Calculations with PBEsol in SIESTA 5.4.2 supply the electron affinity, band gap, surface energy and ionisation energy of 9 films that contain titanium, and the table collects the results.

\begin{tabular}{lrrrrrr}
\hline
crystal & crystal structure & film & electron affinity (eV) & band gap (eV) & surface energy (J/m²) & ionisation energy (eV) \\
\hline
Cs2TiPCl(11-20) & P-6m2 & 6.4 Å & 2.4 & 0.171 & 0.2 & 2.54 \\
TiSiO4(100) & Cmmm & 9.4 Å & 6.8 & 0.694 & 1.1 & 7.54 \\
Cs2TiBr3Cl3(11-20) & R3m & 11.1 Å & 4.7 & 1.652 & 0.1 & 6.36 \\
Ba2TiO4(001) & I4/mmm & 13.5 Å & 1.0 & 1.780 & 0.5 & 2.83 \\
Ti2N2O(010) & Cmc2\_1 & 9.0 Å & 2.3 & 2.144 & 1.5 & 4.49 \\
Cs2TiCl6(111) & Fm-3m & 11.8 Å & 4.2 & 2.282 & 0.1 & 6.50 \\
SrCaTi2O6(100) & I-42m & 10.8 Å & 3.6 & 2.616 & 1.1 & 6.18 \\
TiO2(110) & C2/m & 3.6 Å & 4.2 & 3.167 & 0.7 & 7.32 \\
ZrTiO4(010) & P2\_1/m & 5.4 Å & 3.8 & 3.424 & 1.2 & 7.27 \\
\hline
\end{tabular}

Crystals with a larger electron affinity tend to have a higher ionisation energy as well, although this is a tendency rather than a strict rule. Compare Cs2TiBr3Cl3(11-20) with ZrTiO4(010): Cs2TiBr3Cl3(11-20) has the larger electron affinity, 4.7 eV against 3.8 eV, while its ionisation energy of 6.36 eV is lower than the 7.27 eV of ZrTiO4(010).